## Computed change in volume per atom and distance to the site's neighbours of point defects in crystals that contain silicon

This table gives the change in volume per atom and distance to the site's neighbours of 7 point defects in crystals that contain silicon. The values come from PBE calculations run in GPAW 26.7.0.

| crystal | crystal structure | defect | change in volume (%) | mean distance to neighbours (Å) |
|---|---|---|---|---|
| Si3Ge11 | R3m | In-doped, cell of 42 atoms | 1.40 | 2.605 |
| Si3Sn | R3 | As-doped, cell of 24 atoms | -1.40 | 2.560 |
| Si4Ge3 | Cm | 6.25% P | -0.39 | 2.423 |
| SiGe3 | R3m | Al-doped, cell of 28 atoms | 0.27 | 2.480 |
| Si5Ge | P2/m | 5% B | -3.92 | 2.078 |
| ZrSi | Pnma | 25% Nb, −0.75% biaxial strain in the (010) plane | -1.81 | 2.741 |
| SiGe2C | Pmm2 | Al-doped, cell of 32 atoms | 4.99 | 2.461 |

Al-doped SiGe2C has the largest change in volume per atom, with 4.99 %. Si5Ge with 5% B has the smallest, with -3.92 %. The distance to the site's neighbours and the change in volume per atom show no clear relation in this table. Al-doped SiGe3 and Al-doped SiGe2C agree closely in distance to the site's neighbours, with 2.480 Å and 2.461 Å. They differ clearly in change in volume per atom, with 0.27 % and 4.99 %.